# Crystals of three elements: longitudinal speed of sound and minimum optical phonon frequency

Below are 8 crystals of three elements with their longitudinal speed of sound and minimum optical phonon frequency, calculated with SevenNet-0 using SevenNet 0.13.0.

```
crystal  structure  longitudinal speed of sound (km/s)  min. optical phonon at Γ (cm⁻¹)
MnFeCo2       P4mm                                7.55                            126.2
LiNi6P4      P-6m2                                5.99                             97.7
Al5BAs6       Pmm2                                5.53                             63.8
DyScTe2       R-3m                                3.54                             76.6
NaPF6          R-3                                3.32                             61.0
Na6BiP       P-6m2                                3.11                             47.8
NaAgS         Pnma                                3.09                             28.3
Pb2ClF3        R3m                                2.86                             37.4
```

The highest longitudinal speed of sound belongs to MnFeCo2 (7.55 km/s), the lowest longitudinal speed of sound to Pb2ClF3 (2.86 km/s). As a rule, a higher minimum optical phonon frequency comes with a higher longitudinal speed of sound here, with some exceptions. DyScTe2 and Al5BAs6 run the other way. The minimum optical phonon frequency of DyScTe2, at 76.6 cm⁻¹, is higher than the 63.8 cm⁻¹ of Al5BAs6, yet the longitudinal speed of sound of DyScTe2 is lower, at 3.54 km/s against 5.53 km/s. The 3 crystals that contain sodium have a mean longitudinal speed of sound of 3.17 km/s, the rest one of 5.09 km/s.